### Films that contain oxygen: minimum direct gap, ionisation energy and electron affinity

The table lists minimum direct gap, ionisation energy and electron affinity for 11 films that contain oxygen, calculated with LDA in GPAW. Before the property calculations, each structure was relaxed with PBEsol.

```
crystal         crystal structure                     film  minimum direct gap (eV)  ionisation energy (eV)  electron affinity (eV)
HfO2(100)                P4_2/nmc                    5.3 Å                      2.5                     5.0                     2.5
HfSO(001)                   P2_13                   11.3 Å                      2.0                     5.4                     3.4
LiGaO2(001)              P4_12_12                    4.8 Å                      2.5                     6.3                     3.8
ZnCdO2(010)                Pmc2_1                    6.0 Å                      1.1                     6.5                     5.4
SrSb2O6(10-11)              P-31m                    3.5 Å                      2.0                     6.6                     4.9
Ge2N2O(010)                Cmc2_1                    8.7 Å                      1.8                     6.7                     4.9
In2O3(0001)                     –  10 Å, In at the surface                      1.4                     7.0                     5.6
GeSnO4(010)                  Cmmm                   16.4 Å                      0.9                     7.6                     6.8
SiGeO4(001)                  P2_1                    7.0 Å                      3.1                     8.1                     5.0
SnO2(100)                P4_2/mnm                    4.8 Å                      1.9                     8.1                     6.4
SiO2(110)                  C222_1                    8.7 Å                      5.7                     8.4                     2.7
```

Crystals with a larger electron affinity tend to have a smaller minimum direct gap. An exception: SiGeO4(001) has a larger electron affinity than HfSO(001) (5.0 eV against 3.4 eV), yet its minimum direct gap is larger (3.1 eV against 2.0 eV).

A further exception is SnO2(100) compared with ZnCdO2(010). The electron affinity of SnO2(100) (6.4 eV) is larger than that of ZnCdO2(010) (5.4 eV), but its minimum direct gap (1.9 eV) is larger than that of ZnCdO2(010) (1.1 eV). No crystal in the table exceeds SiO2(110) in minimum direct gap (5.7 eV), and none falls below GeSnO4(010) (0.9 eV).